Band gap and formation energy of crystals of space group R3m that contain selenium, calculated values

Here are the calculated band gap and formation energy for 12 crystals of space group R3m that contain selenium, obtained with PBE in Quantum ESPRESSO. For completeness: the mean atomic mass is derived from the formula alone.

| crystal | band gap (eV) | formation energy (eV/atom) | mean atomic mass (u) |
|---|---|---|---|
| CdHg6Te5Se2 | 0.000 | -0.1935 | 151 |
| MgPbTeSe | 0.531 | -0.7179 | 110 |
| CuBiSe2 | 0.000 | -0.1077 | 108 |
| Zn3Cd2Te3Se2 | 0.182 | -0.5078 | 96 |
| Zn6CdTe5Se2 | 0.186 | -0.4909 | 93 |
| CuSbSe2 | 0.000 | -0.0133 | 86 |
| Mg6CdTe5Se2 | 1.310 | -0.9013 | 75 |
| CuAsSe2 | 0.319 | -0.0240 | 74 |
| KNbSe3 | 0.150 | -0.8008 | 74 |
| MgZn4Se5 | 1.278 | -0.8061 | 68 |
| CuPSe2 | 0.000 | 0.0225 | 63 |
| K5AuSeC | 0.000 | -0.0070 | 60 |

There is a tendency for the formation energy to be lower in crystals whose band gap is larger. Compare CuAsSe2 with KNbSe3: band gap 0.319 eV against 0.150 eV, formation energy -0.0240 eV/atom against -0.8008 eV/atom. The band gap of CuAsSe2 is larger, and still its formation energy is higher. Of the crystals, 3 contain magnesium. Their mean band gap is 1.040 eV, that of the others 0.093 eV.